For 8 crystals of space group P4/nmm that contain fluorine, the lattice parameter c and mean nearest-neighbour distance were calculated with SevenNet-0+D3(BJ). The calculations were performed with SevenNet, and the results are collected in the table.

```
crystal,c (Å),mean nearest-neighbour distance (Å)
BaSnF4,10.8687,2.34
SrPbF4,9.5211,2.36
BaPbF4,9.8414,2.41
SrZnPF,8.9107,2.48
SrZnAsF,9.1037,2.52
LaTeF,7.2966,2.81
SrIF,8.8921,2.81
BaIF,8.1158,3.00
```

The largest lattice parameter c in the table is found for BaSnF4, at 10.8687 Å, and the smallest for LaTeF, at 7.2966 Å. Where the lattice parameter c is larger, the mean nearest-neighbour distance is mostly smaller. This trend is not followed by BaPbF4 and SrPbF4. For BaPbF4, the lattice parameter c is 9.8414 Å and the mean nearest-neighbour distance is 2.41 Å, while for SrPbF4 they are 9.5211 Å and 2.36 Å. Thus the lattice parameter c of BaPbF4 is larger, but its mean nearest-neighbour distance is larger.